For 8 crystals with the Heusler structure, the Fermi velocity, lattice parameter a and net spin moment per atom given below were calculated with PBE using the unnamed code.

```
crystal  mean Fermi velocity (×10⁵ m/s)  a (Å)  net moment per atom (μB)
Ni2WSb                             2.74   6.15                      0.25
TiAl2Ni                            2.17   6.10                      0.27
Co2RuSi                            2.65   5.77                      1.01
MnNi2Sb                            4.32   6.07                      1.01
MnPd2Ge                            5.62   6.22                      1.04
MnRh2Ge                            3.88   6.07                      1.18
MnCo2Ge                            4.95   5.73                      1.25
MnCo2Sb                            5.50   6.02                      1.50
```

Comparing any two crystals, the one with the larger net spin moment per atom usually has the higher Fermi velocity too. For MnCo2Ge and MnPd2Ge, the net spin moment per atom is 1.25 μB and 1.04 μB, and the Fermi velocity is 4.95 ×10⁵ m/s and 5.62 ×10⁵ m/s. Here the crystal with the larger net spin moment per atom has the lower Fermi velocity, against the tendency. The 5 crystals that contain manganese have a mean Fermi velocity of 4.85 ×10⁵ m/s, the others one of 2.52 ×10⁵ m/s.